Listed: formation energy and minimum direct gap of 8 crystals of space group R3m, computed with HSE06 in VASP.

| crystal | formation energy (eV/atom) | minimum direct gap (eV) |
|---|---|---|
| MgZn3Se2S2 | -1.046 | 2.67 |
| ScCdPS | -0.991 | 3.10 |
| ZnAlPS | -0.842 | 3.09 |
| Zn3Cd2Se4S | -0.810 | 1.84 |
| ZnAl4As4Se | -0.682 | 2.46 |
| ZnCd4Te4Se | -0.607 | 1.26 |
| Al2Ga3SbP4 | -0.488 | 0.78 |
| CuSiBiS | -0.134 | 1.14 |

Where the minimum direct gap is larger, the formation energy is usually lower. The trend is not followed by ScCdPS and MgZn3Se2S2. The minimum direct gap of ScCdPS is larger (3.10 eV, against 2.67 eV for MgZn3Se2S2), while the formation energy of ScCdPS, at -0.991 eV/atom, is higher than the -1.046 eV/atom of MgZn3Se2S2. The highest formation energy is found for CuSiBiS (-0.134 eV/atom), the lowest for MgZn3Se2S2 (-1.046 eV/atom).